My calculations with r2SCAN in VASP gave the density of states near the Fermi level, formation energy and mean nearest-neighbour distance of the 12 crystals of space group P4/mmm that contain carbon shown in the table. The column with the mean atomic mass only depends on the formula, so it is not a calculated result.

| crystal | mean atomic mass (u) | DOS within 0.2 eV of the Fermi level (states/eV per atom) | formation energy (eV/atom) | mean nearest-neighbour distance (Å) |
|---|---|---|---|---|
| TaRuCN | 77 | 0.65 | -0.1173 | 2.17 |
| NbMoCN | 54 | 0.54 | -0.5081 | 2.18 |
| TaVCN | 64 | 0.53 | -0.8618 | 2.14 |
| ZrVC2 | 42 | 0.47 | -0.5937 | 2.21 |
| TaMoC2 | 75 | 0.45 | -0.3052 | 2.20 |
| Ta2NbVC4 | 69 | 0.44 | -0.6463 | 2.21 |
| ZrNbC2 | 52 | 0.30 | -0.8782 | 2.29 |
| ZrTaC2 | 74 | 0.27 | -0.9016 | 2.28 |
| Ti3GeSnC3 | 46 | 0.23 | 0.0561 | 2.27 |
| ZrHfCN | 74 | 0.22 | -1.6291 | 2.30 |
| ZrTiC2 | 41 | 0.13 | -0.9509 | 2.27 |
| HfTiC2 | 63 | 0.12 | -1.0425 | 2.25 |

When I compared the mean nearest-neighbour distance with the density of states near the Fermi level, a larger mean nearest-neighbour distance was most of the time linked to a lower density of states near the Fermi level. I noticed at least one case that does not fit. With 2.29 Å, the mean nearest-neighbour distance of ZrNbC2 is larger than the 2.25 Å of HfTiC2, but the density of states near the Fermi level of ZrNbC2 is higher, at 0.30 states/eV per atom against 0.12 states/eV per atom. For ZrVC2 2.21 Å, ZrNbC2 2.29 Å, ZrTaC2 2.28 Å, where only one element changes down a group, I found that the mean nearest-neighbour distance neither increases nor decreases throughout.